Films that contain niobium: computed surface energy and mean nearest-neighbour distance

Listed here are the surface energy and mean nearest-neighbour distance of 14 films that contain niobium. All values were obtained from MACE-MPA-0 calculations run in MACE.

| crystal | crystal structure | film | surface energy (J/m²) | mean nearest-neighbour distance (Å) |
|---|---|---|---|---|
| NbMnGe4(100) | C2/m | 16.8 Å | 0.8 | 2.653 |
| Ti5Nb(010) | Cm | 8.5 Å | 1.9 | 2.727 |
| NbWSi2Ge2(010) | Amm2 | 9.4 Å | 1.5 | 2.615 |
| Ti2NbAl3(10-10) | P-3m1 | 11.7 Å | 1.7 | 2.659 |
| TaNb(100) | Cmmm | 9.8 Å | 2.4 | 2.776 |
| TaNbAsP(11-20) | P3m1 | 5.1 Å | 1.7 | 2.550 |
| NbW2Mo3(010) | Amm2 | 6.8 Å | 3.0 | 2.711 |
| Nb2PC(11-20) | P6_3/mmc | 8.2 Å | 2.1 | 2.249 |
| Nb4C3(11-20) | R3m | 6.2 Å | 2.6 | 2.099 |
| Nb2CN(11-20) | R-3m | 9.4 Å | 2.1 | 2.135 |
| Nb6C5(110) | C2/m | 4.5 Å | 2.4 | 2.073 |
| Ta2NbN3(010) | Amm2 | 5.9 Å | 2.5 | 2.105 |
| HfNbO4(100) | P-42_1m | 9.6 Å | 0.9 | 1.976 |
| Nb3Te4(0001) | P6_3/m | 7.3 Å | 0.7 | 2.742 |

Within this table, mean nearest-neighbour distance cannot be predicted from surface energy in any evident way.